**Net spin moment per atom, surface energy and work function of films with (100) faces**

Calculated values, PBEsol in VASP: net spin moment per atom, surface energy and work function for 9 films with (100) faces, one row per crystal.

```
crystal	crystal structure	film	net moment per atom (μB)	surface energy (J/m²)	work function (eV)
VGeO4(100)	Cmmm	6.3 Å	0.165	0.601	6.08
Li2CrF6(100)	P4_2/mnm	9.1 Å	0.222	0.891	7.86
TiRuO4(100)	Cmmm	6.5 Å	0.000	0.979	5.77
Fe2As(100)	P4/nmm	5.4 Å	1.527	1.832	4.59
Ni4Pd(100)	C2/m	10.8 Å	0.607	2.278	4.94
Co5Ru(100)	C2/m	18.3 Å	1.317	2.601	5.10
FeCo2Ni(100)	I-4m2	7.0 Å	1.706	2.860	4.77
FeCo(100)	Cmmm	7.0 Å	2.258	2.886	4.16
Co6Pd(100)	C2/m	7.8 Å	1.562	2.949	4.50
```

On the whole the net spin moment per atom falls as the work function rises, with some exceptions. One exception is Li2CrF6(100): its work function is larger than that of TiRuO4(100) (7.86 eV against 5.77 eV), yet its net spin moment per atom is larger (0.222 μB against 0.000 μB). The work function of Li2CrF6(100), 7.86 eV, is the largest work function here, while that of FeCo(100), 4.16 eV, is the smallest work function.